The table lists the band gap and formation energy of 6 crystals of space group Pm that contain fluorine. All values were calculated with PBE in VASP. Whether a crystal can be made is not shown by these calculations. Some entries are known only in theory.

```
crystal      band gap (eV)  formation energy (eV/atom)
MgPt3N3F3             0.00                      -0.458
MnZnCo2F8             0.48                      -2.029
LaLuY2N3F3            1.62                      -2.488
La2Y2N3F3             1.97                      -2.465
Lu2Y2N3F3             1.97                      -2.540
SrCaHf2O4F4           4.56                      -3.552
```

In most cases, the band gap is smaller where the formation energy is higher. This is a tendency, not a rule. The trend does not hold for La2Y2N3F3 and LaLuY2N3F3. Formation energy: -2.465 eV/atom for La2Y2N3F3, -2.488 eV/atom for LaLuY2N3F3. Band gap: 1.97 eV for La2Y2N3F3, 1.62 eV for LaLuY2N3F3. So La2Y2N3F3 has the higher formation energy, but its band gap is larger. Among these crystals, the formation energy of MgPt3N3F3 is highest, at -0.458 eV/atom. The formation energy of SrCaHf2O4F4 is lowest, at -3.552 eV/atom.